This table contains 11 crystals that contain oxygen. Their band gaps were not taken from experiment but calculated with SCAN in VASP. The geometries are those obtained from an earlier relaxation with r2SCAN+rVV10. No calculation is required for the mean atomic mass, which is fixed by the formula.

\begin{tabular}{lrrr}
\hline
crystal & structure & band gap (eV) & mean atomic mass (u) \\
\hline
BiFeO3 & P4mm & 1.55 & 62.56 \\
Cr2SBr2O & Pmm2 & 1.31 & 51.98 \\
SrSnBr2O2 & P4mm & 0.16 & 66.36 \\
MgCdPb2O4 & P4mm & 1.46 & 76.89 \\
SrPbO2 & P4mm & 1.63 & 81.70 \\
BaSnBr2O2 & P4mm & 0.00 & 74.64 \\
GeSnO2 & P4/nmm & 0.88 & 55.83 \\
SrPb3O4 & I4mm & 2.09 & 96.65 \\
MgCdSn2O4 & P4mm & 1.36 & 54.77 \\
GeSnO2 & P4mm & 0.70 & 55.83 \\
ZnMoO4 & I4\_1/a & 1.94 & 37.55 \\
\hline
\end{tabular}

From these values, no systematic dependence of the band gap on the mean atomic mass can be identified. Among the listed crystals, the band gap of SrPb3O4 is largest and that of BaSnBr2O2 is smallest, with 2.09 eV and 0.00 eV respectively.